We report the density and band gap of 13 crystals that contain tellurium, calculated at the r2SCAN level with VASP 6.6.1.

```
crystal               density (g/cm³)  band gap (eV)
Pb8TeSe6S (P2/m)                  8.0          0.588
Zn6Te5Se (C2)                     5.6          1.687
MgHgTe2 (R-3m)                    7.2          0.000
Mg6WTeO12 (R-3)                   4.9          3.912
Hg2Pb3Te5 (C2/m)                  8.6          0.000
Hg5Te3Se2 (I-4m2)                 7.7          0.000
CdCu2GeTe4 (P1)                   5.9          0.000
CuGe2Te2Se (Imm2)                 5.8          0.000
BePbTeC (I2_12_12_1)              6.1          0.000
Cd4TeSe2S (Pmm2)                  5.4          0.825
ZnCd3Te4 (P-43m)                  5.7          1.256
Ni3Te4 (C2/m)                     8.0          0.000
Al2TeSe2 (P1)                     4.1          2.516
```

- With 8.6 g/cm³, the density of Hg2Pb3Te5 is the highest in the set. At the other end, Al2TeSe2 has 4.1 g/cm³.
- In general, band gap falls as density rises in this set.
- For Pb8TeSe6S and CdCu2GeTe4, the trend is reversed: 8.0 g/cm³ against 5.9 g/cm³ in density, but 0.588 eV against 0.000 eV in band gap, so the band gap of Pb8TeSe6S is larger.
- On average, density is 7.8 g/cm³ for the 3 crystals that contain mercury and 6.0 g/cm³ for the rest.